Maximum shift of a host atom, outward shift of the neighbours, defect formation energy and density of states near the Fermi level of point defects in crystals that contain carbon

Below are maximum shift of a host atom, outward shift of the neighbours, defect formation energy and density of states near the Fermi level of 8 point defects in crystals that contain carbon. All values were calculated with PBEsol using VASP 6.6.1.

```
crystal    crystal structure                                                               defect  max. shift of a host atom (Å)  mean outward shift of neighbours (Å)  defect formation energy (eV)  DOS within 0.4 eV of the Fermi level (states/eV per atom)
CrMoC2                 P-3m1                                         Cr vacancy, cell of 35 atoms                          0.084                                 0.069                           5.8                                                        0.5
TiTa2NbC4                R3m                    Ti-on-Ta antisite (site 2 of 2), cell of 32 atoms                          0.018                                -0.017                          -0.9                                                        0.3
MoSi4C5                 P3m1                    Mo-on-Si antisite (site 2 of 4), cell of 40 atoms                          0.107                                 0.093                           3.8                                                        0.3
ZrHf2CN2               P-3m1                                  Zr-on-Hf antisite, cell of 24 atoms                          0.028                                 0.021                           0.2                                                        0.3
Hf4CN3                 Pm-3m                                    N-on-C antisite, cell of 32 atoms                          0.019                                 0.019                          -1.6                                                        0.3
ZrTaC2                  R-3m                                          C vacancy, cell of 27 atoms                          0.105                                 0.084                           0.8                                                        0.3
HfTi3C2N2               Pmmm                   Ti vacancy (next to 2 C and 4 N), cell of 31 atoms                          0.138                                 0.109                           5.4                                                        0.2
HfTiCN                P4/mmm  Ti vacancy, −1% biaxial strain in the (001) plane, cell of 31 atoms                          0.158                                 0.106                           6.0                                                        0.2
```

- Where the outward shift of the neighbours is larger, the maximum shift of a host atom is usually larger too.
- The trend breaks for the Ti vacancy in HfTi3C2N2 and the Ti vacancy in HfTiCN. Although the outward shift of the neighbours of the Ti vacancy in HfTi3C2N2 is larger, at 0.109 Å against 0.106 Å, its maximum shift of a host atom of 0.138 Å is smaller than the 0.158 Å of the Ti vacancy in HfTiCN.
- Of all entries, the Ti vacancy in HfTiCN reaches the largest maximum shift of a host atom (0.158 Å), while the Ti-on-Ta antisite in TiTa2NbC4 has the smallest (0.018 Å).

The defects are neutral. Their energies are for atoms exchanged with the pure elements.